# Numerical experiment: elastic constant C11 and density of crystals of space group P6/mmm

For each of 10 crystals of space group P6/mmm, the elastic constant C11 and density were calculated with PBEsol in Quantum ESPRESSO 7.5 and entered in the table below.

| crystal | C11 (GPa) | density (g/cm³) |
|---|---|---|
| WSe3 | 127.13 | 5.5 |
| Hg | 40.27 | 13.8 |
| TiB2 | 677.23 | 4.6 |
| LaCu2 | 120.05 | 7.5 |
| RhPb | 217.73 | 12.6 |
| CaZn5 | 124.58 | 6.1 |
| RbC8 | 606.67 | 2.5 |
| LaAl3Pd2 | 181.18 | 6.6 |
| VB2 | 713.07 | 5.2 |
| WO3 | 390.07 | 6.4 |

On the whole, the elastic constant C11 is lower where the density is higher. A departure from this is found for RhPb and CaZn5. Although the density of RhPb is higher (12.6 g/cm³ versus 6.1 g/cm³), its elastic constant C11 is higher (217.73 GPa versus 124.58 GPa). The density ranges from 2.5 g/cm³ for RbC8 to 13.8 g/cm³ for Hg.